# A table of substitution energy and change in volume per atom for phosphorus-doped crystals

We calculated the substitution energy and change in volume per atom of 12 phosphorus-doped crystals with PBEsol, using the unnamed plane-wave code, and collected the results in the table.

\begin{tabular}{lrrrr}
\hline
crystal & crystal structure & defect & substitution energy (eV) & change in volume (\%) \\
\hline
MgWO4 & P2/c & P-doped, cell of 24 atoms & 6.870 & 11.0 \\
TiO2 & Pnma & P-doped, cell of 24 atoms & 6.614 & 5.0 \\
MgZn6CdO8 & Cm & P-doped, cell of 32 atoms & 4.475 & 3.1 \\
RuO2 & P4\_2/mnm & P-doped, cell of 24 atoms & 3.434 & 4.3 \\
ScInS2 & P6\_3/mmc & P-doped, cell of 32 atoms & 2.015 & -0.4 \\
ZnGaNO & Pca2\_1 & P-doped, cell of 32 atoms & 1.631 & 3.8 \\
NbSi5C6 & P3m1 & P-doped, cell of 48 atoms & 1.422 & 2.4 \\
Ag2HgGeTe3S & Cm & P-doped, cell of 32 atoms & 0.908 & -0.1 \\
NbSi4C5 & Imm2 & P-doped, cell of 50 atoms & 0.791 & 2.3 \\
Si3Ge & P3m1 & P-doped, cell of 64 atoms & 0.126 & -0.3 \\
Ga5SbAs4 & Cm & P-doped, cell of 30 atoms & -0.119 & -0.8 \\
IrO2 & P4\_2/mnm & P-doped, cell of 24 atoms & -1.882 & -3.3 \\
\hline
\end{tabular}

Crystals with a larger change in volume per atom mostly have a higher substitution energy as well. An exception is P-doped NbSi4C5: its change in volume per atom is larger than that of P-doped ScInS2 (2.3 % against -0.4 %), yet its substitution energy is lower (0.791 eV against 2.015 eV). Mean change in volume per atom: 4.0 % for the 6 crystals that contain oxygen, 0.5 % for all others. P-doped MgWO4 has the largest change in volume per atom, 11.0 %, and P-doped IrO2 the smallest, -3.3 %.